Below are 7 crystals of two elements. For each one the table gives the density, maximum atomic spin moment and mean nearest-neighbour distance, as calculated with WC in Quantum ESPRESSO.

```
crystal             density (g/cm³)  max. spin moment of an atom (μB)  mean nearest-neighbour distance (Å)
VF2 (rutile)                    4.1                              2.21                                2.056
FeO (rock salt)                 6.2                              3.41                                2.124
Ni2Pd (CdI2 type)              10.2                              0.78                                2.478
MnNi (CsCl type)                8.0                              3.36                                2.488
AlFe3 (Cu3Au type)              6.9                              2.34                                2.549
NiAu (P4/mmm)                  15.4                              0.38                                2.635
MnAu (CsCl type)               13.2                              3.88                                2.742
```

On the whole, mean nearest-neighbour distance and density go together here: where the mean nearest-neighbour distance is larger, the density is usually higher too. Exceptions exist. Take AlFe3: its mean nearest-neighbour distance, 2.549 Å, is larger than that of Ni2Pd, 2.478 Å. Yet its density, 6.9 g/cm³, is lower than that of Ni2Pd, 10.2 g/cm³. The largest mean nearest-neighbour distance in the table belongs to MnAu (2.742 Å). The smallest mean nearest-neighbour distance belongs to VF2 (2.056 Å).